### Computed maximum gap near the Fermi level, maximum atomic spin moment and defect formation energy for indium vacancies in crystals that contain nitrogen

For 8 indium vacancies in crystals that contain nitrogen, the table lists the maximum gap near the Fermi level, maximum atomic spin moment and defect formation energy as computed with PBE. I ran all calculations in Quantum ESPRESSO.

\begin{tabular}{lrrrrr}
\hline
crystal & crystal structure & defect & max. gap near the Fermi level (eV) & max. spin moment of an atom (μB) & defect formation energy (eV) \\
\hline
Ga3InN4 & P6\_3mc & In vacancy, cell of 31 atoms & 0.40 & 0.6 & 5.30 \\
AlGaInN3 & Pmm2 & In vacancy (site 2 of 2), cell of 23 atoms & 0.29 & 0.5 & 5.30 \\
AlIn3N4 & Pm & In vacancy (site 2 of 3), cell of 31 atoms & 0.22 & 0.5 & 5.81 \\
Al2GaInN4 & P-42m & In vacancy, cell of 31 atoms & 0.93 & 0.5 & 5.36 \\
InAlN2 & Pmc2\_1 & In vacancy, cell of 31 atoms & 0.65 & 0.5 & 5.56 \\
Y2InN3 & Immm & In vacancy, cell of 29 atoms & 1.16 & 0.3 & 4.49 \\
Sc2InN3 & C2/m & In vacancy, cell of 23 atoms & 1.35 & 0.2 & 4.59 \\
YSc2InN4 & C2/m & In vacancy, cell of 31 atoms & 1.16 & 0.1 & 4.14 \\
\hline
\end{tabular}

In general, the maximum gap near the Fermi level is smaller where the maximum atomic spin moment is larger, although the trend is not strict. An exception: the In vacancy in Ga3InN4 has a larger maximum atomic spin moment than the In vacancy in AlIn3N4 (0.6 μB against 0.5 μB), yet its maximum gap near the Fermi level of 0.40 eV is larger than the 0.22 eV of the In vacancy in AlIn3N4. The mean maximum atomic spin moment is 0.5 μB for the 3 crystals that contain gallium and 0.3 μB for those that do not. The In vacancy in Ga3InN4 shows the largest maximum atomic spin moment in the table, 0.6 μB, while the In vacancy in YSc2InN4 shows the smallest, 0.1 μB. I consider neutral defects only, with energies taken relative to the pure elements as the reservoirs for exchanged atoms.